# Calculated minimum optical phonon frequency, formation energy and elastic constant C44 for crystals of space group F-43m

Each row is one of 10 crystals of space group F-43m. The columns give minimum optical phonon frequency, formation energy and elastic constant C44. Every value was calculated with PET-MAD-S 1.6, using UPET 0.3.1.

```
crystal   min. optical phonon at Γ (cm⁻¹)  formation energy (eV/atom)  C44 (GPa)
CaLaCd4                             69.29                      -0.381         37
Na2AuSn                             67.33                      -0.341         26
TiAlAgPd                           147.10                      -0.281         62
Li2AlAg                            176.85                      -0.231         48
LiIn2Ag                             59.75                      -0.160         16
MgAgAuSn                            46.88                      -0.159          8
LiIn2Cu                             30.38                      -0.036         12
GaAgAu2                             77.91                       0.007          1
TiAlCuW                            167.58                       0.118         66
Ag2HgGe                             31.04                       0.273          8
```

Sorting by elastic constant C44 roughly sorts by minimum optical phonon frequency too. The crystals with a higher elastic constant C44 mostly show a higher minimum optical phonon frequency. Not every pair fits. For LiIn2Ag, the elastic constant C44 is 16 GPa, higher than the 1 GPa of GaAgAu2. Its minimum optical phonon frequency of 59.75 cm⁻¹ is lower than the 77.91 cm⁻¹ of GaAgAu2. Split the table by whether the crystals contain aluminium. The 3 that do average 163.84 cm⁻¹ in minimum optical phonon frequency. The rest average 54.65 cm⁻¹.